The table below holds 16 crystals of space group P-3m1. Its columns give the density and volume per atom. The values come from calculations with SevenNet-l3i5 in SevenNet. The column for mean atomic mass comes from the chemical formula alone.

| crystal | density (g/cm³) | mean atomic mass (u) | volume per atom (Å³) |
|---|---|---|---|
| Sn2PbS3 | 5.837 | 90 | 25.64 |
| MgAl2 | 2.335 | 26 | 18.56 |
| Cu3Bi2PS6 | 6.282 | 69 | 18.32 |
| Zr4Al2CN | 5.397 | 56 | 17.11 |
| Ag8O3F | 8.572 | 77 | 15.01 |
| RhRu2 | 11.984 | 102 | 14.09 |
| Ba3TiNb2O9 | 6.263 | 53 | 13.96 |
| MgNb2Pb3O9 | 7.854 | 65 | 13.75 |
| Ba3SrMn4O12 | 5.727 | 46 | 13.21 |
| Al3CoRu2 | 7.322 | 57 | 12.93 |
| ScGaCu2O4 | 5.210 | 38 | 12.18 |
| Na2AlGaO4 | 3.555 | 26 | 12.07 |
| Co2Rh | 10.147 | 74 | 12.04 |
| Ga2O3 | 5.577 | 37 | 11.16 |
| Nb2SiN3 | 7.259 | 43 | 9.76 |
| ZnCu2O3 | 6.841 | 40 | 9.73 |

The density is highest for RhRu2 (11.984 g/cm³). It is lowest for MgAl2 (2.335 g/cm³). A higher mean atomic mass usually means a higher density in this table. The link is a tendency, not an exact one. Compare Sn2PbS3 with Al3CoRu2. The mean atomic mass of Sn2PbS3 is higher, 90 u against 57 u. But the density of Sn2PbS3 is lower, 5.837 g/cm³ against 7.322 g/cm³. The atoms of Sn2PbS3 are heavier than those of Al3CoRu2. Yet Sn2PbS3 is the less dense of the two. The reason is volume. Each atom of Sn2PbS3 takes up 25.64 Å³, against 12.93 Å³ for Al3CoRu2. Density is mean atomic mass over volume per atom, so the extra room decides. Zr4Al2CN and ZnCu2O3 give another counterexample. Here Zr4Al2CN has a higher mean atomic mass than ZnCu2O3, at 56 u versus 40 u. But the density of Zr4Al2CN is lower, at 5.397 g/cm³ versus 6.841 g/cm³. The less dense crystal here is Zr4Al2CN. This holds although its atoms are heavier. Its volume per atom is 17.11 Å³. For ZnCu2O3, the volume per atom is only 9.73 Å³. The extra room more than cancels the extra mass. The mean density is 4.652 g/cm³ for the 4 crystals that contain aluminium. It is 7.296 g/cm³ for the others. Not every crystal in this list is known to be makeable. Calculations of this kind do not settle that. A few exist only on paper.